For 10 crystals of space group I4/mcm, the elastic constant C44, longitudinal speed of sound and elastic constant C33 given below were calculated with PBEsol using VASP 6.6.1.

| crystal | C44 (GPa) | longitudinal speed of sound (km/s) | C33 (GPa) |
|---|---|---|---|
| InAgI2 | 9 | 2.375 | 35.60 |
| Cs3CdCl5 | 10 | 2.444 | 20.40 |
| GaTlTe2 | 19 | 2.618 | 70.18 |
| InTe | 19 | 2.716 | 62.00 |
| InAu2 | 26 | 3.283 | 117.60 |
| In2Co | 44 | 3.681 | 82.59 |
| AlPt3 | 115 | 4.590 | 333.70 |
| Al5Cu | 42 | 6.403 | 161.15 |
| Al5Co | 40 | 7.083 | 226.22 |
| Mn2B | 235 | 8.752 | 541.61 |

A higher longitudinal speed of sound tends to go with a higher elastic constant C33 in this table. The tendency does not hold for Cs3CdCl5 and InAgI2. Although Cs3CdCl5 has the higher longitudinal speed of sound, 2.444 km/s compared with 2.375 km/s, its elastic constant C33 of 20.40 GPa is lower than the 35.60 GPa of InAgI2.

Averaged over the 3 crystals that contain aluminium, the longitudinal speed of sound is 6.025 km/s. For the remaining crystals the mean is 3.696 km/s. Among these crystals, InAgI2 has the lowest longitudinal speed of sound, 2.375 km/s, while that of Mn2B is highest, 8.752 km/s.